A table of calculated Young's modulus, transverse speed of sound and longitudinal speed of sound for crystals that contain oxygen

We calculated the Young's modulus, transverse speed of sound and longitudinal speed of sound of 9 crystals that contain oxygen with MACE-MPA-0, using MACE, and collected the results in the table below.

| crystal | structure | Young's modulus (GPa) | transverse speed of sound (km/s) | longitudinal speed of sound (km/s) |
|---|---|---|---|---|
| Y2HfTiO7 | Cm | 97.2 | 2.70 | 5.75 |
| Sr2GaAgO4 | P4/mmm | 88.5 | 2.47 | 4.94 |
| LiAuIr2O6 | R3 | 124.8 | 2.10 | 4.72 |
| MgBeO2 | Cm | 162.7 | 4.66 | 8.93 |
| TiZnO3 | Pna2_1 | 170.0 | 3.57 | 6.62 |
| ScAl2GaO6 | Cm | 196.3 | 4.32 | 8.07 |
| Mg4Ta2O9 | P3c1 | 206.7 | 3.69 | 6.62 |
| Cu2PdPtO4 | P2/m | 81.0 | 1.81 | 4.21 |
| Sr3Hf2NbO9 | P4/mmm | 226.2 | 3.62 | 6.47 |

- Across the table, the Young's modulus and the transverse speed of sound mostly increased together.
- The comparison of Sr3Hf2NbO9 with MgBeO2 ran counter to this: a Young's modulus of 226.2 GPa against 162.7 GPa came with a transverse speed of sound of 3.62 km/s against 4.66 km/s, so the transverse speed of sound of Sr3Hf2NbO9 was lower.
- The highest Young's modulus in the table was found for Sr3Hf2NbO9, at 226.2 GPa, and the lowest for Cu2PdPtO4, at 81.0 GPa.